Formation energy and band gap in crystals that contain selenium

Listed below are 18 crystals that contain selenium with their formation energy and band gap, as computed with r2SCAN in GPAW 26.7.0. The column of mean atomic mass depends only on the formula of each crystal, not on the calculations.

| crystal | structure | formation energy (eV/atom) | band gap (eV) | mean atomic mass (u) |
|---|---|---|---|---|
| SrSe2C2N2 | C2/c | -0.45 | 3.73 | 42.51 |
| Li2MgSnSe2S2 | Pc | -1.17 | 2.65 | 47.37 |
| Zn4SeS3 | P3m1 | -0.96 | 2.24 | 54.58 |
| Al3AsSe3 | R3m | -0.04 | 0.00 | 56.11 |
| ZnCd4SeS4 | Cm | -0.83 | 1.40 | 72.22 |
| Zn3TeSe2 | P-3m1 | -0.41 | 0.00 | 80.28 |
| CsMgAgSe2 | P-4m2 | -0.56 | 0.79 | 84.61 |
| HfZnCu2Se4 | I-42m | -0.75 | 1.18 | 85.86 |
| Ge3SnTe2Se2 | Pmmm | -0.10 | 0.00 | 93.72 |
| Ga2BiSe4 | P4/nnc | -0.64 | 2.38 | 94.90 |
| AlGaIn2Te3Se | Immm | -0.32 | 0.00 | 98.51 |
| Cd2TeSe | P-3m1 | -0.50 | 0.00 | 107.85 |
| Ge4Sn4Te7Se | Cm | -0.15 | 0.44 | 108.60 |
| Cs4Te3Se3 | P1 | -1.00 | 1.00 | 115.14 |
| CdPbSe2 | P3m1 | -0.58 | 1.22 | 119.39 |
| Cd2Pb3Se5 | C2/m | -0.65 | 0.72 | 124.13 |
| CdPb3Te2SeS | P1 | -0.55 | 0.81 | 137.53 |
| Pb8Te4SeS3 | I4/mmm | -0.52 | 0.27 | 146.45 |

In general, the formation energy is lower where the band gap is larger. SrSe2C2N2 and Cs4Te3Se3 are one exception. SrSe2C2N2 has the larger band gap of the two, 3.73 eV compared with 1.00 eV, while its formation energy, -0.45 eV/atom, is higher than that of Cs4Te3Se3, -1.00 eV/atom. The 5 crystals that contain sulfur have a mean formation energy of -0.81 eV/atom, the others a mean of -0.47 eV/atom. The formation energy ranges from -1.17 eV/atom for Li2MgSnSe2S2 to -0.04 eV/atom for Al3AsSe3. The calculations do not indicate which of these crystals can actually be made, and certain of them have been described only in theory.